Crystals of space group Pm and their calculated bulk modulus, mean nearest-neighbour distance and Debye temperature

We take 11 crystals of space group Pm and compare their bulk modulus, mean nearest-neighbour distance and Debye temperature, calculated with PET-MAD-S 1.6 using UPET 0.3.1.

| crystal | bulk modulus (GPa) | mean nearest-neighbour distance (Å) | elastic Debye temperature (K) |
|---|---|---|---|
| Si5SnC6 | 196.66 | 1.90 | 909.2 |
| Zr2HfTiSi4 | 134.06 | 2.55 | 483.6 |
| Pt4SiSn3 | 129.12 | 2.58 | 221.8 |
| AlGa5As3N3 | 106.39 | 2.12 | 421.8 |
| Al6In2As5N3 | 92.79 | 2.13 | 411.6 |
| Y2GaBP4 | 84.82 | 2.28 | 440.1 |
| Al2Ga3In2BP8 | 81.17 | 2.29 | 430.0 |
| Al5GaSb4As2 | 55.36 | 2.54 | 299.7 |
| AlGa2InBiSbAs2 | 52.36 | 2.54 | 248.5 |
| In3Ag3BiSb | 51.12 | 2.84 | 134.3 |
| ZnHg3Te2Se2 | 43.19 | 2.64 | 153.1 |

As the Debye temperature goes up, the mean nearest-neighbour distance mostly goes down. Compare Zr2HfTiSi4 and Al6In2As5N3. The Debye temperature of Zr2HfTiSi4 is higher (483.6 K against 411.6 K), but its mean nearest-neighbour distance is larger (2.55 Å against 2.13 Å). A further case that does not fit is Y2GaBP4 against AlGa5As3N3. Here Y2GaBP4 has the higher Debye temperature, 440.1 K to 421.8 K, but its mean nearest-neighbour distance is larger, 2.28 Å to 2.12 Å. For the 3 crystals that contain silicon, the mean Debye temperature comes to 538.2 K. The others average 317.4 K.